## Results for crystals that contain tin: effective hole mass and band gap

My calculations with GLLB-SC in GPAW 26.7.0 gave the effective hole mass and band gap of the 11 crystals that contain tin shown in the table. All structures were taken from an earlier relaxation with rev-vdW-DF2. The mean atomic mass in the table is not a result of my calculations. It follows directly from the formula of each crystal.

| crystal | hole mass (mₑ) | mean atomic mass (u) | band gap (eV) |
|---|---|---|---|
| SnBi2Sb2Te7 (P3m1) | 0.07 | 139 | 0.44 |
| Sn2BiSb3Te8 (Pm) | 0.07 | 131 | 0.42 |
| CdSnI2Br2 (C2/m) | 1.04 | 107 | 2.65 |
| PtSnSe3S (Pm) | 0.30 | 97 | 0.41 |
| PtSnSe3S (C2/m) | 0.34 | 97 | 0.58 |
| SnPbO3 (P4mm) | 1.12 | 75 | 2.86 |
| Ge7SnSe6S2 (Pm) | 0.54 | 73 | 1.19 |
| HfSn2SeS5 (P3m1) | 0.60 | 73 | 1.43 |
| ZrSn2SeS5 (P3m1) | 0.62 | 63 | 1.42 |
| CdGeSn2O4 (Cm) | 1.56 | 61 | 1.89 |
| SiSnSe2F2 (Pmn2_1) | 1.21 | 57 | 2.31 |

When I compared the band gap with the effective hole mass, a larger band gap was most of the time linked to a larger effective hole mass. An example that breaks the pattern is CdSnI2Br2 compared with CdGeSn2O4. Its band gap (2.65 eV) is larger than that of CdGeSn2O4 (1.89 eV), and still its effective hole mass (1.04 mₑ) is smaller than the 1.56 mₑ of CdGeSn2O4.